# Comparison of density of states near the Fermi level and work function across films with (100) faces

This page collects the density of states near the Fermi level and work function of 18 films with (100) faces, as calculated with PBEsol in CP2K 2026.2.

```
crystal,crystal structure,film,DOS within 0.2 eV of the Fermi level (states/eV per atom),work function (eV)
PdPtGe2(100),Pmn2_1,7.3 Å,0.411,4.73
TiNiGe2(100),Pmn2_1,7.7 Å,0.595,4.47
PdSe2(100),Pa-3,9.5 Å,0.410,4.87
TaNbN2(100),Imm2,5.9 Å,0.609,4.28
RuO2(100),rutile,4.5 Å,0.943,5.40
HfCoNiSi2(100),I-4m2,7.4 Å,0.748,4.59
Y2Pd2Pb(100),P4/mbm,11.6 Å,0.541,3.15
CdAg3(100),Pnnm,5.0 Å,0.386,4.39
VO2(100),rutile,4.6 Å,0.371,5.55
Nb2C(100),Pnma,21.7 Å,0.497,3.28
ZrTiSn2(100),Pmn2_1,8.5 Å,0.835,4.00
VCoB2(100),I-4m2,5.9 Å,0.745,4.59
Rb3K2O10(100),–,"10 Å, K at the surface",1.980,4.01
Al3CoRu2(100),Cmmm,4.1 Å,1.471,4.86
Sr5Al12Ga8(100),–,"11 Å, Ga at the surface",0.388,3.70
GaInNi2Pd2Sb2(100),–,"7 Å, Ga at the surface",0.436,4.60
BaCo2Ge2(100),I4/mmm,5.9 Å,0.835,3.34
NiGe(100),Pnma,8.0 Å,0.568,4.45
```

VO2(100) has the largest work function in the table, at 5.55 eV, while Y2Pd2Pb(100) has the smallest work function, at 3.15 eV. Knowing the density of states near the Fermi level of a crystal in this table tells one little about its work function. Averaged over the 3 entries that contain oxygen, the work function comes to 4.99 eV, against 4.22 eV for the remaining crystals.